15 crystals that contain oxygen with their effective hole mass and band gap, calculated with r2SCAN in VASP. The structures used had been relaxed with rev-vdW-DF2.

| crystal | hole mass (mₑ) | band gap (eV) |
|---|---|---|
| Ti2GePbO6 (P4mm) | 0.6 | 1.76 |
| AlSbO3 (P4mm) | 0.4 | 1.43 |
| BaSnO2 (Pma2) | 0.6 | 2.09 |
| Zn7GeO8 (Cm) | 1.8 | 0.59 |
| MgGe2SnO4 (I4mm) | 0.9 | 1.12 |
| FeSbO3 (P4mm) | 0.6 | 1.11 |
| GeSn7O8 (Cm) | 1.0 | 1.59 |
| ScSbO3 (P4mm) | 0.6 | 0.84 |
| MgPbO2 (Amm2) | 0.8 | 1.01 |
| PbTiO3 (P4mm) | 0.5 | 2.08 |
| SrSnO2 (P2_1/m) | 3.1 | 1.98 |
| WMoO6 (Pmn2_1) | 1.8 | 1.50 |
| Mg2CdSn5O8 (Pm) | 1.6 | 0.37 |
| ZrSO (P3m1) | 0.5 | 2.02 |
| Sn2H2O (C2/m) | 0.3 | 0.59 |

Effective hole mass ranges from 0.3 mₑ for Sn2H2O to 3.1 mₑ for SrSnO2. No clear link between band gap and effective hole mass appears here.